For 11 point defects in crystals that contain vanadium, the density of states near the Fermi level, distance to the site's neighbours and change in volume per atom were calculated with r2SCAN using VASP 6.6.1, and the values are given below.

```
crystal   crystal structure                      defect  DOS within 0.4 eV of the Fermi level (states/eV per atom)  mean distance to neighbours (Å)  change in volume (%)
VAl3                 I4/mmm                    11.1% Ta                                                       0.20                           2.7748                  1.04
Ta2VC3               I4/mmm                      10% Sc                                                       0.38                           2.2391                  0.53
VB2                  P6/mmm   P-doped, cell of 24 atoms                                                       0.43                           1.8623                  4.06
Nb2VCN2               P-6m2  Bi-doped, cell of 24 atoms                                                       0.46                           2.3707                  6.02
V5SiB2               I4/mcm                      10% Nb                                                       0.46                           2.5794                  3.41
HfTi4VN6               P3m1                     16.7% O                                                       0.47                           2.2199                  1.20
V2H                I4_1/amd                       25% N                                                       0.50                           1.9045                  2.77
VN                NiAs type                     5.56% S                                                       0.51                           2.2389                  3.02
VC                rock salt  Mo-doped, cell of 32 atoms                                                       0.54                           2.1224                  1.15
V3Ir                  Pm-3n                      25% Ni                                                       0.85                           2.6315                 −1.65
V3Ge                  Pm-3n                    16.7% Mo                                                       1.03                           2.7744                  2.15
```

The change in volume per atom does not follow the density of states near the Fermi level in any clear way here. The highest density of states near the Fermi level in the table is found for V3Ge with 16.7% Mo (1.03 states/eV per atom), the lowest for VAl3 with 11.1% Ta (0.20 states/eV per atom).